Below are 9 films with (11-20) faces. The columns give their mean nearest-neighbour distance and surface energy. These values come from SevenNet-0+D3(BJ) calculations in SevenNet 0.13.0.

```
crystal            crystal structure    film  mean nearest-neighbour distance (Å)  surface energy (J/m²)
AlGa4As5(11-20)                  R3m   4.0 Å                                 2.44                    0.7
Zn5Te2Se2S(11-20)                R3m   8.1 Å                                 2.44                    0.5
GaInAsP(11-20)                  P3m1   8.1 Å                                 2.43                    0.6
Mg2ZnCdS4(11-20)                P3m1   6.0 Å                                 2.37                    0.7
B2SbAs(11-20)                   P3m1   3.6 Å                                 2.06                    1.2
MgSnN2(11-20)                   P3m1   6.9 Å                                 2.02                    1.5
LiBiO3(11-20)                   R-3c   5.4 Å                                 1.99                    1.2
AlGaIn2O6(11-20)                 R-3  10.5 Å                                 1.94                    1.1
MgSiN2(11-20)                   P3m1   9.3 Å                                 1.77                    1.3
```

Of all crystals here, MgSnN2(11-20) has the highest surface energy. Its value is 1.5 J/m². The lowest surface energy is that of Zn5Te2Se2S(11-20), at 0.5 J/m². The mean nearest-neighbour distance mostly falls as the surface energy grows. A few crystals may break this pattern. MgSnN2(11-20) and AlGaIn2O6(11-20) go against this tendency. MgSnN2(11-20) has the higher surface energy, 1.5 J/m² against 1.1 J/m². Yet its mean nearest-neighbour distance is larger, 2.02 Å against 1.94 Å.